Each row of the table is one of 11 point defects in crystals that contain copper, and the columns give the density of states near the Fermi level, distance to the site's neighbours and change in volume per atom. These values were obtained by calculation with PBEsol in Quantum ESPRESSO 7.5.

```json
[
  {"crystal": "Co2Cu", "crystal structure": "P-3m1", "defect": "Zn-doped, cell of 27 atoms", "DOS within 0.4 eV of the Fermi level (states/eV per atom)": 0.845, "mean distance to neighbours (Å)": 2.4999, "change in volume (%)": 0.8},
  {"crystal": "Cu5Pt", "crystal structure": "P-3m1", "defect": "5% Fe", "DOS within 0.4 eV of the Fermi level (states/eV per atom)": 0.466, "mean distance to neighbours (Å)": 2.5604, "change in volume (%)": 0.3},
  {"crystal": "MgCuSn", "crystal structure": "half-Heusler", "defect": "Cd-doped, cell of 24 atoms", "DOS within 0.4 eV of the Fermi level (states/eV per atom)": 0.317, "mean distance to neighbours (Å)": 2.6763, "change in volume (%)": 0.2},
  {"crystal": "Al2CuRu", "crystal structure": "P4/mmm", "defect": "Cd-doped, cell of 32 atoms", "DOS within 0.4 eV of the Fermi level (states/eV per atom)": 0.391, "mean distance to neighbours (Å)": 2.6497, "change in volume (%)": 1.6},
  {"crystal": "AlNiCuMo", "crystal structure": "Pmmm", "defect": "25% Ga", "DOS within 0.4 eV of the Fermi level (states/eV per atom)": 0.958, "mean distance to neighbours (Å)": 2.6339, "change in volume (%)": -0.1},
  {"crystal": "CuRh2Se4", "crystal structure": "spinel", "defect": "3.12% As", "DOS within 0.4 eV of the Fermi level (states/eV per atom)": 0.380, "mean distance to neighbours (Å)": 2.3945, "change in volume (%)": -0.5},
  {"crystal": "Ba2LaCu3O7", "crystal structure": "Pmmm", "defect": "7.14% N", "DOS within 0.4 eV of the Fermi level (states/eV per atom)": 0.377, "mean distance to neighbours (Å)": 1.8893, "change in volume (%)": 0.7},
  {"crystal": "SrCuP", "crystal structure": "P6_3/mmc", "defect": "25% Ni", "DOS within 0.4 eV of the Fermi level (states/eV per atom)": 0.286, "mean distance to neighbours (Å)": 2.3128, "change in volume (%)": -1.1},
  {"crystal": "CdCuO2", "crystal structure": "P3m1", "defect": "25% Fe", "DOS within 0.4 eV of the Fermi level (states/eV per atom)": 0.547, "mean distance to neighbours (Å)": 1.9795, "change in volume (%)": 1.2},
  {"crystal": "MgCuSb", "crystal structure": "half-Heusler", "defect": "25% Ag", "DOS within 0.4 eV of the Fermi level (states/eV per atom)": 0.222, "mean distance to neighbours (Å)": 2.6590, "change in volume (%)": -0.8},
  {"crystal": "ZrCuSiP", "crystal structure": "P4/nmm", "defect": "Zn-doped, cell of 32 atoms", "DOS within 0.4 eV of the Fermi level (states/eV per atom)": 0.236, "mean distance to neighbours (Å)": 2.4796, "change in volume (%)": 1.0}
]
```

The change in volume per atom and the distance to the site's neighbours do not follow each other in any clear way across these crystals. Start by finding the ends of the range. Cd-doped MgCuSn has the largest distance to the site's neighbours in the table, 2.6763 Å, and Ba2LaCu3O7 with 7.14% N has the smallest distance to the site's neighbours, 1.8893 Å.